Each row is one of 6 crystals of space group I4mm that contain oxygen, and the columns give the formation energy, lattice parameter a and band gap. The numbers are calculated, using LDA as implemented in Quantum ESPRESSO.

```
crystal    formation energy (eV/atom)   a (Å)  band gap (eV)
ZrTiPb2O6                      −2.723  5.6218          2.133
MgTi2PbO6                      −2.865  5.3204          1.934
SrCaVO4                        −3.178  3.6991          0.000
CaVPbO4                        −2.529  3.7062          0.000
ZrTiGe2O6                      −2.523  5.3728          1.464
BaCaVO4                        −3.064  3.7723          0.000
```

The lattice parameter a spans from 3.6991 Å for SrCaVO4 up to 5.6218 Å for ZrTiPb2O6. Roughly speaking, the crystals that have the larger lattice parameter a are also the ones with the larger band gap, though there are exceptions. ZrTiGe2O6 and MgTi2PbO6 go against the trend. ZrTiGe2O6 has the larger lattice parameter a of the two (5.3728 Å versus 5.3204 Å), but its band gap of 1.464 eV is smaller than the 1.934 eV we get for MgTi2PbO6. Group the crystals into those that contain calcium, 3 of them, and the others. The mean lattice parameter a is 3.7259 Å for the first group and 5.4383 Å for the second.